## Crystals of space group P3m1 that contain carbon: elastic constant C11, Poisson's ratio, transverse speed of sound and elastic constant C33

So what's in the table: 15 crystals of space group P3m1 that contain carbon, with elastic constant C11, Poisson's ratio, transverse speed of sound and elastic constant C33 for each, worked out using PET-OMat-S in UPET 0.3.1.

| crystal | C11 (GPa) | Poisson's ratio | transverse speed of sound (km/s) | C33 (GPa) |
|---|---|---|---|---|
| TiV3Al2C2 | 301 | 0.193 | 5.03 | 288 |
| V4WCN4 | 628 | 0.231 | 5.14 | 784 |
| Nb4WCN4 | 558 | 0.245 | 4.54 | 702 |
| Cr4MoAs4C | 248 | 0.254 | 3.54 | 296 |
| Ta4WCN4 | 600 | 0.254 | 3.63 | 693 |
| NbSi5C6 | 409 | 0.258 | 5.51 | 453 |
| Ti4WCN4 | 510 | 0.262 | 4.54 | 670 |
| Nb3WMo2C3 | 432 | 0.292 | 3.49 | 418 |
| NbCrMo2C2 | 423 | 0.293 | 3.73 | 398 |
| TiTaC | 375 | 0.302 | 2.91 | 363 |
| TaVC | 406 | 0.315 | 2.94 | 397 |
| VMoSi2C4 | 328 | 0.319 | 4.25 | 398 |
| Ti2TaSiC4 | 277 | 0.335 | 3.39 | 225 |
| VGaC2 | 256 | 0.350 | 3.25 | 222 |
| TaVC2 | 293 | 0.363 | 2.65 | 249 |

Crystals with a higher transverse speed of sound mostly have a lower Poisson's ratio. It doesn't hold for VMoSi2C4 compared with Nb3WMo2C3. Its transverse speed of sound is higher (4.25 km/s against 3.49 km/s), yet its Poisson's ratio, at 0.319, is higher than that of Nb3WMo2C3, at 0.292. There's a further exception with Nb4WCN4 and NbSi5C6. The transverse speed of sound of NbSi5C6 (5.51 km/s) is higher than that of Nb4WCN4 (4.54 km/s), and yet the Poisson's ratio of NbSi5C6, 0.258, is higher than that of Nb4WCN4, 0.245. Look at V4WCN4 0.231, Nb4WCN4 0.245, Ta4WCN4 0.254. Only one element changes, going down the group, and Poisson's ratio goes up steadily. The highest Poisson's ratio in the table belongs to TaVC2, at 0.363, and the lowest to TiV3Al2C2, at 0.193.